## Calculated densities of crystals of two elements

The 7 crystals of two elements in the table below are compared by their densities, which were computed with VASP 6.6.1 at the PBE level. While the other values come from the calculations, the mean atomic mass is fixed by the formula of each crystal.

```
crystal   structure  density (g/cm³)  mean atomic mass (u)
Gd3Ru         Im-3m             8.67                143.20
Mo3N       P6_3/mmc             9.17                 75.46
ZnGe3         P-6m2             6.14                 70.82
Ni3Ge    Cu3Au type             9.00                 62.18
Ga4O           I4mm             5.84                 58.98
LiV        P6_3/mmc             2.31                 28.94
MgS          P6_3mc             2.03                 28.18
```

There is a tendency in the table for a higher density to go together with a higher mean atomic mass, even if not every crystal fits it. When Mo3N and Gd3Ru are compared, the tendency is reversed: Mo3N has the higher density, 9.17 g/cm³ against 8.67 g/cm³, yet its mean atomic mass is lower, 75.46 u against 143.20 u.

Since the atoms of Gd3Ru take up more room than those of Mo3N (27.44 Å³ against 13.66 Å³), it ends up less dense despite its heavier atoms. Density being mean atomic mass over volume per atom, this difference in volume accounts for the result. At 9.17 g/cm³, the density of Mo3N is the highest in the table, whereas MgS has the lowest density, with 2.03 g/cm³.